This table contains 17 crystals of three elements. Their density and band gap were computed in VASP 6.6.1 with TPSS.

```
crystal,structure,density (g/cm³),band gap (eV)
ScAuGe,P6_3mc,9.3,0.00
Pb2Se3S,Fmm2,7.2,0.00
TaRu3Si2,P4/mmm,11.1,0.00
Ti3VSi4,Pmmm,4.6,0.00
Al2Ga3As5,I-4m2,4.5,1.02
LaAlO3,cubic perovskite,6.5,3.47
Co3Rh3W2,Amm2,13.8,0.00
TaMoN2,Pmm2,12.0,0.00
B2SbN,R3m,5.4,0.00
VMoN2,P312,7.7,0.00
Al2GaN3,P3m1,4.2,2.86
Mg2SiO4,spinel,3.5,5.02
MgHgS2,P-4m2,4.8,1.22
BaPtSn,P-6m2,8.4,0.00
TiGeO3,P4mm,4.5,1.57
Mg4Te3Se,P-4m2,3.6,2.37
Ga3InO6,Cm,5.9,1.69
```

Crystals with a larger band gap tend to have a lower density. An exception is found in LaAlO3 and Al2Ga3As5: the band gap of LaAlO3 is larger (3.47 eV against 1.02 eV), yet its density is higher (6.5 g/cm³ against 4.5 g/cm³). A further exception is found for Ga3InO6 and Ti3VSi4: the band gap of Ga3InO6 is larger (1.69 eV against 0.00 eV), yet its density is higher (5.9 g/cm³ against 4.6 g/cm³).